We start from 10 point defects in crystals that contain indium. For each of them the table gives the outward shift of the neighbours and maximum shift of a host atom, calculated at the LDA level with SIESTA.

| crystal | crystal structure | defect | mean outward shift of neighbours (Å) | max. shift of a host atom (Å) |
|---|---|---|---|---|
| Al4In2P5N | Cm | P-on-Al antisite (site 3 of 4), cell of 24 atoms | −0.043 | 0.1 |
| In4Se3S | P3m1 | S vacancy, cell of 31 atoms | −0.249 | 0.2 |
| InN | rock salt | In vacancy, cell of 31 atoms | 0.154 | 0.2 |
| LiInO | P4/mmm | In-on-Li antisite, cell of 24 atoms | 0.039 | 0.1 |
| Ga3In2As2P3 | Cm | In-on-Ga antisite (next to 1 As and 3 P), cell of 30 atoms | 0.136 | 0.1 |
| In2SeS | – | S-on-Se antisite, sheet, cell of 36 atoms | −0.027 | 0.0 |
| In2Au2BiSb | P-4m2 | In vacancy (site 1 of 2), cell of 23 atoms | 0.046 | 0.2 |
| InP | rock salt | In vacancy, cell of 31 atoms | 0.140 | 0.1 |
| AlIn2SbP2 | P-3m1 | Al vacancy, cell of 23 atoms | 0.095 | 0.1 |
| KIn9Ni2 | P6/mmm | In vacancy (next to 8 In and 2 Ni), cell of 23 atoms | −0.069 | 0.2 |

The outward shift of the neighbours ranges from −0.249 Å for the S vacancy in In4Se3S to 0.154 Å for the In vacancy in InN. Sorting the crystals by maximum shift of a host atom does not bring any order into the outward shift of the neighbours.